### Poisson's ratio, longitudinal speed of sound, estimated Vickers hardness and elastic constant C44 across crystals that contain silicon

This page collects 12 crystals that contain silicon together with their Poisson's ratio, longitudinal speed of sound, estimated Vickers hardness and elastic constant C44, which we calculated with PET-MAD-S 1.6 using UPET.

| crystal | structure | Poisson's ratio | longitudinal speed of sound (km/s) | estimated Vickers hardness (GPa) | C44 (GPa) |
|---|---|---|---|---|---|
| SiGeSn2 | P-4m2 | 0.30 | 4.17 | 3.7 | 32.00 |
| Si5GeSn2 | P3m1 | 0.28 | 5.39 | 5.3 | 31.62 |
| SiGeSn2 | P3m1 | 0.28 | 4.32 | 4.3 | 23.74 |
| Si2Ge3Sn | P3m1 | 0.27 | 5.03 | 5.6 | 32.65 |
| Si5Ge5Sn2C2 | R3m | 0.26 | 5.67 | 7.2 | 45.28 |
| Si6GeSn | R3m | 0.26 | 6.38 | 6.8 | 40.85 |
| SiGe5 | P-3m1 | 0.25 | 4.99 | 6.0 | 35.64 |
| Si4GeC | P3m1 | 0.25 | 7.68 | 9.4 | 58.90 |
| Si7C | P-43m | 0.24 | 8.82 | 10.1 | 82.49 |
| Si3Ge | P3m1 | 0.24 | 7.04 | 8.1 | 44.43 |
| Si7Ge | I-42m | 0.24 | 7.58 | 8.2 | 66.84 |
| Si7Ge | P-43m | 0.24 | 7.58 | 8.2 | 66.75 |

Crystals with a higher estimated Vickers hardness mostly have a higher elastic constant C44 as well, although the trend is not strict. One exception to this is Si4GeC, which has a higher estimated Vickers hardness than Si7Ge (I-42m) (9.4 GPa against 8.2 GPa), yet its elastic constant C44 of 58.90 GPa is lower than the 66.84 GPa of Si7Ge (I-42m). Splitting the table helps here: the 6 crystals that contain tin reach a mean elastic constant C44 of 34.36 GPa, and the remaining ones 59.17 GPa. The elastic constant C44 ranges from 23.74 GPa for SiGeSn2 (P3m1) up to 82.49 GPa for Si7C.